**Crystals that contain cadmium: elastic constant C11, formation energy, elastic constant C44 and elastic constant C13**

This table contains calculated values of the elastic constant C11, formation energy, elastic constant C44 and elastic constant C13 for 10 crystals that contain cadmium. The calculations were made with PBEsol in VASP 6.6.1. Calculations of this kind do not establish that every crystal listed can be synthesised, and some are known only as hypothetical structures.

| crystal | structure | C11 (GPa) | formation energy (eV/atom) | C44 (GPa) | C13 (GPa) |
|---|---|---|---|---|---|
| KCdAs | P4/nmm | 69.6 | -0.41 | 12.9 | 16 |
| Al2CdTe4 | I-4 | 44.2 | -0.40 | 24.9 | 25 |
| Cd5HgTe6 | P3m1 | 60.9 | -0.33 | 11.6 | 28 |
| CdHg2Te2S | P3m1 | 67.3 | -0.21 | 12.1 | 32 |
| Cd2HgTe2S | P3m1 | 68.3 | -0.32 | 12.1 | 32 |
| ZnCd2Te2S | I-4m2 | 80.0 | -0.44 | 24.4 | 43 |
| MgCdSe2 | I-42d | 60.7 | -0.89 | 21.9 | 44 |
| Zn3CdSe4 | P-4m2 | 100.9 | -0.63 | 32.7 | 52 |
| TiCdCu2S4 | I-42m | 100.6 | -0.72 | 20.2 | 74 |
| La2CdSiO6 | R-3 | 251.9 | -2.86 | 31.4 | 105 |

A tendency is seen for the formation energy to be lower in crystals whose elastic constant C13 is higher. CdHg2Te2S does not follow this tendency. Compared with KCdAs, it has the higher elastic constant C13 (32 GPa against 16 GPa), but the higher formation energy (-0.21 eV/atom against -0.41 eV/atom).

The 5 crystals that contain tellurium have a mean formation energy of -0.34 eV/atom, the others one of -1.10 eV/atom. A formation energy of -0.21 eV/atom is calculated for CdHg2Te2S, the highest value in the table. The lowest, -2.86 eV/atom, belongs to La2CdSiO6.